Listing of volume per atom, longitudinal speed of sound and minimum optical phonon frequency for crystals that contain tungsten

Below are 14 crystals that contain tungsten with their volume per atom, longitudinal speed of sound and minimum optical phonon frequency, each calculated in MACE using MACE-MPA-0.

```
crystal,volume per atom (Å³),longitudinal speed of sound (km/s),min. optical phonon at Γ (cm⁻¹)
LaWO4 (Cmmm),15.039,5.47,36.92
NbW2Mo3 (C2/m),16.205,6.09,129.09
WSiGe (Fmm2),14.368,6.32,105.34
NbW3Si8 (Cmmm),13.683,7.66,113.08
WMo2N3 (Cmc2_1),9.932,7.88,110.67
CoNiW2 (Pmmm),13.241,5.34,60.20
WSiC2 (Pmn2_1),11.489,5.95,94.32
MgWN2 (P6_3/mmc),10.035,5.29,48.79
IrWO4 (P2_1/c),11.628,5.60,95.73
VWSi3Ge (Amm2),13.563,6.98,144.09
Zr4W3MoSi8 (Pm),15.948,5.94,69.95
NbCrWN3 (P3m1),9.887,7.15,104.12
NbW2MoC4 (Pmm2),10.624,7.36,138.31
PdWGe (P-62m),14.980,5.06,58.36
```

The longitudinal speed of sound ranges from 5.06 km/s for PdWGe to 7.88 km/s for WMo2N3. Across the table, minimum optical phonon frequencies and longitudinal speeds of sound mostly rise together.

Not every pair follows the rule. The minimum optical phonon frequency of VWSi3Ge is higher than that of WMo2N3, 144.09 cm⁻¹ against 110.67 cm⁻¹, yet its longitudinal speed of sound, 6.98 km/s, is lower than that of WMo2N3, 7.88 km/s. A further exception involves NbW2Mo3 and NbCrWN3. Of the two, NbW2Mo3 has the higher minimum optical phonon frequency (129.09 cm⁻¹ versus 104.12 cm⁻¹) and yet the lower longitudinal speed of sound (6.09 km/s versus 7.15 km/s). The 4 crystals that contain niobium have a mean longitudinal speed of sound of 7.07 km/s, the rest 5.98 km/s.